The table below lists the mean nearest-neighbour distance and surface energy of 19 films that contain nickel. All values were calculated with PET-OMAD-S in UPET.

```
crystal           crystal structure    film  mean nearest-neighbour distance (Å)  surface energy (J/m²)
Ni2Ge(11-20)               P6_3/mmc   6.0 Å                                2.383                    1.5
CoNiGe2(010)                 Pmc2_1  17.6 Å                                2.309                    2.1
NiAg(10-10)                    R-3m   3.9 Å                                2.463                    1.5
CoNiSi4(101)                 P4/mmm   6.2 Å                                2.276                    1.5
NiSi(001)                      Pnma   5.5 Å                                2.227                    1.9
Co2NiSi6(100)                I4/mmm   3.8 Å                                2.266                    1.8
NiS(11-20)                NiAs type   6.8 Å                                2.204                    0.4
BaNiS2(100)                  P4/nmm   6.6 Å                                2.426                    0.7
Ni3Pd2PtSi3(010)               Amm2  10.6 Å                                2.330                    2.0
ZrNiSi2(010)                 Pmn2_1  11.3 Å                                2.450                    2.2
CoNiSi2(010)                 Pmc2_1   5.8 Å                                2.211                    3.3
NiAg3(111)               Cu3Au type   6.8 Å                                2.698                    1.2
VNi2(100)                      Immm   6.3 Å                                2.378                    2.9
NiPtGe2(100)                 Pmn2_1   5.4 Å                                2.383                    1.5
HfNi2Si2(100)                I4/mmm   7.4 Å                                2.332                    2.3
Ni3Sn(100)                     Pmmn   4.2 Å                                2.473                    1.5
Ni2AgSn(110)                Heusler   6.5 Å                                2.573                    1.3
In3Ni2(0001)                  P-3m1   5.4 Å                                2.626                    1.1
Cs2NiF6(110)                  Fm-3m   6.2 Å                                2.057                    0.1
```

No consistent pattern links the surface energy to the mean nearest-neighbour distance here. The surface energy ranges from 0.1 J/m² for Cs2NiF6(110) to 3.3 J/m² for CoNiSi2(010).